For 9 films that contain oxygen, the band gap, surface energy and ionisation energy were determined by calculation. The method was r2SCAN and the code was the unnamed code.

| crystal | crystal structure | film | band gap (eV) | surface energy (J/m²) | ionisation energy (eV) |
|---|---|---|---|---|---|
| Li2O(010) | Pnma | 7.7 Å | 3.080 | 0.9 | 4.1 |
| LaAgSO(100) | P4/nmm | 4.1 Å | 1.734 | 0.8 | 4.9 |
| CdO(10-10) | wurtzite | 15.7 Å | 0.413 | 0.9 | 5.7 |
| ScInCdO4(11-20) | R3m | 3.5 Å | 2.413 | 1.0 | 6.2 |
| ZrO2(001) | Pnma | 9.7 Å | 4.491 | 0.9 | 6.4 |
| LiSbO3(11-20) | R-3 | 10.4 Å | 2.845 | 1.4 | 7.6 |
| TiO2(110) | C2/m | 7.2 Å | 3.256 | 0.7 | 7.6 |
| HfSiO4(110) | I4_1/amd | 9.4 Å | 5.072 | 1.5 | 8.2 |
| GeO2(0001) | P3_221 | 19.0 Å | 4.203 | 0.8 | 8.7 |

On the whole, the data show a positive tendency, with a larger band gap mostly found alongside a higher ionisation energy. One exception is CdO(10-10) relative to Li2O(010). The ionisation energy is 5.7 eV for CdO(10-10) and 4.1 eV for Li2O(010), but the band gap of CdO(10-10), 0.413 eV, is smaller than the 3.080 eV of Li2O(010). The largest band gap in the table belongs to HfSiO4(110) (5.072 eV), and the smallest to CdO(10-10) (0.413 eV).